**Computed lattice parameter c and mean nearest-neighbour distance of selected crystals of the CdI2 type**

The table below lists the lattice parameter c and mean nearest-neighbour distance of 8 crystals of the CdI2 type, calculated with PBE+D3(BJ) in VASP.

```
crystal,c (Å),mean nearest-neighbour distance (Å)
TaTe2,6.67,2.7883
VTe2,6.35,2.6753
MoSe2,6.35,2.5462
VSe2,5.99,2.4697
NbS2,5.73,2.4671
VS2,5.61,2.3316
RhTe2,5.26,2.6459
VO2,4.53,1.9369
```

On the whole, the mean nearest-neighbour distance is larger where the lattice parameter c is larger. The trend does not hold everywhere. Compare VSe2 and RhTe2, with a lattice parameter c of 5.99 Å and 5.26 Å respectively. Although VSe2 has the larger lattice parameter c, its mean nearest-neighbour distance of 2.4697 Å is smaller than the 2.6459 Å found for RhTe2.

The mean nearest-neighbour distance increases steadily along the series VO2 1.9369 Å, VS2 2.3316 Å, VSe2 2.4697 Å, VTe2 2.6753 Å, in which a single element is replaced by the next one down its group. Of the crystals in the table, TaTe2 has the largest mean nearest-neighbour distance (2.7883 Å) and VO2 the smallest mean nearest-neighbour distance (1.9369 Å).